### Calculated band gap and Poisson's ratio of crystals that contain calcium

Each row of the table is one of 9 crystals that contain calcium, with its band gap and Poisson's ratio as obtained from PBEsol calculations in the unnamed plane-wave code.

| crystal | structure | band gap (eV) | Poisson's ratio |
|---|---|---|---|
| CaB6 | Pm-3m | 0.0 | 0.268 |
| SrCa | Pmma | 0.0 | 0.260 |
| Ca3GeAs | Pm-3m | 0.0 | 0.258 |
| Ca3TaO4 | Pm-3m | 0.0 | 0.255 |
| Ca3NbO4 | Pm-3m | 0.0 | 0.249 |
| Ca3VO4 | Pm-3m | 1.3 | 0.223 |
| Ca3La3Pb2 | R-3m | 0.0 | 0.222 |
| Sr2Ca2BiSbO | I4mm | 0.7 | 0.221 |
| CaMg2As2 | P-3m1 | 1.1 | 0.211 |

The two ends of the Poisson's ratio column are CaB6, whose value of 0.268 is the highest, and CaMg2As2, whose value of 0.211 is the lowest. Across most of the table, the crystals with a larger band gap are the ones with a lower Poisson's ratio. This does not hold for Ca3VO4 and Sr2Ca2BiSbO. Although Ca3VO4 has the larger band gap of the two (1.3 eV against 0.7 eV), its Poisson's ratio is higher, at 0.223 against 0.221. The series Ca3VO4 0.223, Ca3NbO4 0.249, Ca3TaO4 0.255 differs only in one element, taken further down the same group each time. Along it, the Poisson's ratio increases at every step.